Maximum zone-centre phonon frequency without LO shift, elastic constant C33 and density across crystals that contain copper, calculated values

This memo covers 15 crystals that contain copper. For each one the table gives the maximum zone-centre phonon frequency without LO shift, elastic constant C33 and density, calculated with SevenNet-0 in SevenNet.

```
crystal,structure,"max. phonon at Γ, no LO shift (cm⁻¹)",C33 (GPa),density (g/cm³)
CuAsF4,R-3m,306.4,117,4.74
Fe2NiCu,R-3m,262.8,425,8.64
ScInCu2O4,P312,705.9,325,5.33
ZrHfCu6B,P4mm,477.7,195,9.07
Cu5HgSbO6,P-31c,536.8,210,7.46
Cu3Pt2,P-3m1,229.1,238,12.43
AlCuIr,P3m1,381.3,314,11.62
CdCu3S4,P3m1,293.7,105,4.61
CuBiSe2,R3m,169.1,61,6.38
Co2Ni3Cu3,P4mm,254.1,199,9.02
Sc4Al2CuIr,R-3m,265.3,133,5.53
Ti2CoCu,P4/mmm,223.8,137,6.63
ScCuF4,R-3m,428.5,82,4.07
NiCuIr2,P-6m2,225.4,290,16.11
CuSnO3,R-3,523.7,181,6.56
```

Fe2NiCu has the highest elastic constant C33 in the table, at 425 GPa, and CuBiSe2 the lowest elastic constant C33, at 61 GPa. The data show a positive link between density and elastic constant C33, although some crystals may not follow it. Not every crystal fits. Compared with ScInCu2O4, ZrHfCu6B has a higher density (9.07 g/cm³ versus 5.33 g/cm³) but a lower elastic constant C33 (195 GPa versus 325 GPa). Averaged over the 3 crystals that contain nickel, the elastic constant C33 is 305 GPa, against 175 GPa for the rest.